Listed below are the layer spacing and band gap of 14 sheets that contain tin. None of the values is taken from experiment: each was calculated with PBE+D3(BJ), with VASP used for the runs.

```
crystal         form  layer spacing (Å)  band gap (eV)
CuSnO2      5 layers               4.04           0.00
GeSnSe2S2   2 layers               5.89           0.24
TaSn3Se8    2 layers               6.06           0.00
HfSn2S6     2 layers               5.85           0.96
TiSnS4      2 layers               5.67           0.00
PtSnTeSeS2  2 layers               5.66           0.00
GeSnBi4Se8  2 layers              13.22           0.00
ZnSn3O4     3 layers               4.75           0.88
ZnSnSe2     4 layers               7.83           0.00
VSnSe2S2    2 layers               5.77           0.00
BaSnF4      2 layers              10.86           3.43
TaSnSe4     2 layers               5.95           0.00
GeSnSb4Se8  2 layers              13.04           0.00
SnTeS       2 layers              12.33           0.00
```

No clear relation between the layer spacing and the band gap can be seen in this table. For the 3 crystals that contain germanium, the layer spacing averages 10.72 Å. The remaining crystals average 6.80 Å.